The following table gives the longitudinal speed of sound, shear modulus, band gap and transverse speed of sound of 6 crystals of space group P4/mmm. The values are results of PBE calculations carried out in GPAW.

| crystal | longitudinal speed of sound (km/s) | shear modulus (GPa) | band gap (eV) | transverse speed of sound (km/s) |
|---|---|---|---|---|
| CaSnTe2 | 3.6 | 22.4 | 0.35 | 2.07 |
| K4SeS | 3.8 | 9.2 | 2.21 | 2.12 |
| KNaH2 | 5.0 | 13.5 | 2.51 | 3.08 |
| HfTiN2 | 7.1 | 170.0 | 0.00 | 4.18 |
| KNaTa2O6 | 7.2 | 114.8 | 2.19 | 4.13 |
| ScAlN2 | 10.4 | 169.3 | 0.75 | 6.44 |

Sorting the table by band gap shows the shear modulus decreasing for the most part. KNaH2 and K4SeS do not fit the pattern. With 2.51 eV, KNaH2 has a larger band gap than K4SeS with 2.21 eV, yet the shear modulus of KNaH2 (13.5 GPa) is higher than that of K4SeS (9.2 GPa). Dividing the table by whether the crystals contain potassium gives a mean band gap of 2.30 eV for the 3 that do and 0.37 eV for those that do not.

Band gaps obtained with PBE tend to be smaller than the measured gaps.